Point defects in crystals that contain silicon and their computed maximum gap near the Fermi level, distance to the site's neighbours and maximum atomic spin moment

Here we have 11 point defects in crystals that contain silicon. Their maximum gap near the Fermi level, distance to the site's neighbours and maximum atomic spin moment were computed with r2SCAN+D4, using the unnamed plane-wave code.

```
crystal      crystal structure                      defect  max. gap near the Fermi level (eV)  mean distance to neighbours (Å)  max. spin moment of an atom (μB)
ZnSiN2                  Pna2_1  Cu-doped, cell of 32 atoms                                2.87                           2.0397                              0.56
SiC                        R3m                    14.3% Bi                                0.44                           2.4207                              0.48
Mg2SiO4                 spinel  As-doped, cell of 28 atoms                                1.19                           2.1438                              0.34
SiN2                      Pa-3  Cl-doped, cell of 48 atoms                                2.66                           2.0887                              0.27
Si2CO6                      C2   N-doped, cell of 54 atoms                                2.25                           1.5453                              0.26
ZnAg2SiS4                   Pc  In-doped, cell of 32 atoms                                1.18                           2.6275                              0.22
SiSe2                     Ibam  Sb-doped, cell of 48 atoms                                1.20                           2.6156                              0.20
BaSi2                     Pnma                    6.25% Cl                                0.31                           3.1412                              0.13
ZnAg2SiTe4                 I-4  Bi-doped, cell of 40 atoms                                0.82                           2.9418                              0.11
CdCuAgSiTe4                I-4  Bi-doped, cell of 40 atoms                                0.58                           2.9452                              0.09
SiS2                     I-42d  In-doped, cell of 48 atoms                                3.29                           2.4469                              0.08
```

The maximum gap near the Fermi level and the distance to the site's neighbours tend to move in opposite directions: where the maximum gap near the Fermi level is larger, the distance to the site's neighbours is mostly smaller. Look at In-doped ZnAg2SiS4 and SiC with 14.3% Bi to see that the rule is not strict: In-doped ZnAg2SiS4 has a larger maximum gap near the Fermi level (1.18 eV against 0.44 eV), but a larger distance to the site's neighbours (2.6275 Å against 2.4207 Å). If we split the table, the 3 crystals that contain silver average 0.86 eV in maximum gap near the Fermi level, the remaining ones 1.78 eV.